# Table of effective electron mass and electronic permittivity for crystals that contain silicon

This table lists the effective electron mass and electronic permittivity of 7 crystals that contain silicon, which I calculated with r2SCAN+D3(BJ) in the unnamed plane-wave code. The geometries were relaxed with r2SCAN in a separate step before I ran these calculations.

| crystal | structure | electron mass (mₑ) | electronic relative permittivity |
|---|---|---|---|
| GaAuSiSe4 | I-4 | 0.17 | 7.90 |
| GaCuSiSe4 | I-4 | 0.22 | 7.47 |
| GaAgSiSe4 | I-4 | 0.22 | 6.54 |
| SiGe3N4O2 | P1 | 0.37 | 3.65 |
| SiGe2SnO8 | C2 | 0.53 | 2.76 |
| Si2GeSnO8 | P1 | 0.61 | 2.59 |
| Si3SnO8 | C2 | 0.72 | 2.43 |

In this table GaAuSiSe4 reaches the highest electronic permittivity, 7.90, while Si3SnO8 has the lowest electronic permittivity, 2.43. On the whole, a higher electronic permittivity goes with a smaller effective electron mass in this table. I find no steady trend in the electronic permittivity along GaCuSiSe4 7.47, GaAgSiSe4 6.54, GaAuSiSe4 7.90, where a single element moves down a group. These results do not establish that all of the crystals can be produced. Some of them have so far only been described on paper.